The following table collects the calculated band gaps of 6 crystals of space group Pmc2_1 that contain nitrogen. The calculations were carried out in VASP 6.6.1 at the r2SCAN level. Structural relaxation preceded the calculations and was carried out with PBEsol. The mean atomic mass given in the table is not a result of the calculations but follows directly from the chemical formula.

```
crystal  mean atomic mass (u)  band gap (eV)
GaInN2                  53.14            0.9
YGaN2                   46.66            1.6
InAlN2                  42.45            1.8
ScGaN2                  35.67            2.9
GaAlN2                  31.18            3.6
ScAlN2                  24.99            2.1
```

Crystals with a higher mean atomic mass tend to have a smaller band gap. The tendency does not hold for ScGaN2 and ScAlN2. With a mean atomic mass of 35.67 u, ScGaN2 exceeds ScAlN2 (24.99 u), but the band gap of ScGaN2, 2.9 eV, is larger than that of ScAlN2, 2.1 eV. The band gap ranges from 0.9 eV for GaInN2 to 3.6 eV for GaAlN2.